# Computed values of density, formation energy and mean nearest-neighbour distance for crystals that contain nitrogen

Using optB88-vdW in CP2K, the density, formation energy and mean nearest-neighbour distance were calculated for 10 crystals that contain nitrogen, and these values make up the table below.

| crystal | structure | density (g/cm³) | formation energy (eV/atom) | mean nearest-neighbour distance (Å) |
|---|---|---|---|---|
| SrCaN | P2/c | 2.974 | −0.83 | 2.468 |
| Si5GeN8 | Pm | 3.529 | −1.05 | 1.749 |
| Al3B5As4N4 | Cm | 3.556 | −0.33 | 1.773 |
| AlBSbN | Cm | 4.464 | −0.19 | 1.882 |
| AlGa4N5 | I-4m2 | 5.375 | −0.79 | 1.953 |
| HfSi2N4 | P2_1/m | 5.575 | −1.31 | 1.784 |
| GaBSbN | R3m | 6.031 | 0.06 | 2.038 |
| MoN | WC type | 8.844 | −0.56 | 2.197 |
| MoN | P6_3mc | 8.954 | −0.66 | 2.157 |
| Hf3Ti2MoN6 | C2/m | 10.451 | −1.82 | 2.165 |

In this table, the density and the formation energy do not seem to be related in any clear way. At 0.06 eV/atom, the formation energy of GaBSbN is the highest in the table, whereas Hf3Ti2MoN6 has the lowest formation energy, with −1.82 eV/atom.